## Calculated maximum atomic spin moment and density of states near the Fermi level for point defects in crystals that contain tantalum

The table holds calculated maximum atomic spin moment and density of states near the Fermi level. It covers 6 point defects in crystals that contain tantalum. The calculations used r2SCAN in the unnamed plane-wave code. The atomic positions and cells were relaxed with PBE before this step.

```json
[
  {"crystal": "Ta3Nb2VN6", "crystal structure": "P3", "defect": "N vacancy (next to 1 Nb, 3 Ta and 1 V), cell of 35 atoms", "max. spin moment of an atom (μB)": 0.9, "DOS within 0.4 eV of the Fermi level (states/eV per atom)": 0.181},
  {"crystal": "Ta2NbVN4", "crystal structure": "Cm", "defect": "Ta vacancy (site 1 of 2), cell of 23 atoms", "max. spin moment of an atom (μB)": 1.0, "DOS within 0.4 eV of the Fermi level (states/eV per atom)": 0.224},
  {"crystal": "ScTaFeCo", "crystal structure": "P4mm", "defect": "Sc vacancy, cell of 31 atoms", "max. spin moment of an atom (μB)": 1.2, "DOS within 0.4 eV of the Fermi level (states/eV per atom)": 0.551},
  {"crystal": "TaCrMoC3", "crystal structure": "P3m1", "defect": "25% V, +1% biaxial strain in the (0001) plane", "max. spin moment of an atom (μB)": 2.0, "DOS within 0.4 eV of the Fermi level (states/eV per atom)": 0.400},
  {"crystal": "HfTaCr4N6", "crystal structure": "P3m1", "defect": "Hf-on-Ta antisite, cell of 48 atoms", "max. spin moment of an atom (μB)": 2.1, "DOS within 0.4 eV of the Fermi level (states/eV per atom)": 0.359},
  {"crystal": "ScTa2V", "crystal structure": "Pmm2", "defect": "Nb-doped, cell of 32 atoms", "max. spin moment of an atom (μB)": 2.1, "DOS within 0.4 eV of the Fermi level (states/eV per atom)": 1.143}
]
```

The density of states near the Fermi level is highest for Nb-doped ScTa2V, 1.143 states/eV per atom, and lowest for the N vacancy in Ta3Nb2VN6, 0.181 states/eV per atom. There is a positive tendency. Where the density of states near the Fermi level is higher, the maximum atomic spin moment is mostly larger too. Compare the Sc vacancy in ScTaFeCo and the Hf-on-Ta antisite in HfTaCr4N6. The density of states near the Fermi level of the Sc vacancy in ScTaFeCo is higher: 0.551 states/eV per atom against 0.359 states/eV per atom. But its maximum atomic spin moment is smaller: 1.2 μB against 2.1 μB. Of the crystals listed, 3 contain nitrogen. Mean density of states near the Fermi level: 0.255 states/eV per atom. Mean for the remainder: 0.698 states/eV per atom.